**Shear modulus, lattice thermal conductivity at 300 K and bulk modulus of crystals of three elements**

Below are calculated values of the shear modulus, lattice thermal conductivity at 300 K and bulk modulus for 12 crystals of three elements. The method throughout was PBEsol, run in VASP.

| crystal | shear modulus (GPa) | lattice thermal conductivity at 300 K (W/(m K)) | bulk modulus (GPa) |
|---|---|---|---|
| CsZnSb (P-6m2) | 17.5 | 2.1 | 27 |
| TiPtSn (half-Heusler) | 60.8 | 18.8 | 152 |
| Cd3HgS4 (P-4m2) | 17.1 | 2.6 | 61 |
| BaLiBi (P-6m2) | 19.8 | 3.0 | 29 |
| Ca2Nb2O7 (C2/m) | 29.6 | 4.9 | 92 |
| Al4GaAs5 (I-4) | 39.9 | 40.2 | 70 |
| MgZn3O4 (Pm-3m) | 82.5 | 12.1 | 180 |
| Al3InP4 (I-42m) | 42.0 | 24.9 | 82 |
| Ga2HgS4 (I-4) | 22.9 | 3.1 | 41 |
| HfPdGe (half-Heusler) | 60.0 | 17.9 | 151 |
| Al2GaN3 (P-3m1) | 193.3 | 19.7 | 253 |
| ScAl2N3 (P3m1) | 60.5 | 88.0 | 176 |

Of the crystals listed, ScAl2N3 has the highest lattice thermal conductivity at 300 K, at 88.0 W/(m K), whilst CsZnSb has the lowest, at 2.1 W/(m K). Where the shear modulus is higher, the lattice thermal conductivity at 300 K is mostly higher as well, though not in every case. Compare MgZn3O4 and Al4GaAs5. Although MgZn3O4 has the higher shear modulus (82.5 GPa, with 39.9 GPa for Al4GaAs5), its lattice thermal conductivity at 300 K is lower, at 12.1 W/(m K) against 40.2 W/(m K). A further case: Al2GaN3 has a higher shear modulus than ScAl2N3 (193.3 GPa as opposed to 60.5 GPa), and yet the lattice thermal conductivity at 300 K of Al2GaN3, 19.7 W/(m K), is lower than that of ScAl2N3, 88.0 W/(m K). Mean lattice thermal conductivity at 300 K: 43.2 W/(m K) for the 4 crystals that contain aluminium, 8.1 W/(m K) for all the others. Shear modulus hardly separates HfPdGe from ScAl2N3 (60.0 GPa and 60.5 GPa), whereas lattice thermal conductivity at 300 K does so clearly (17.9 W/(m K) and 88.0 W/(m K)).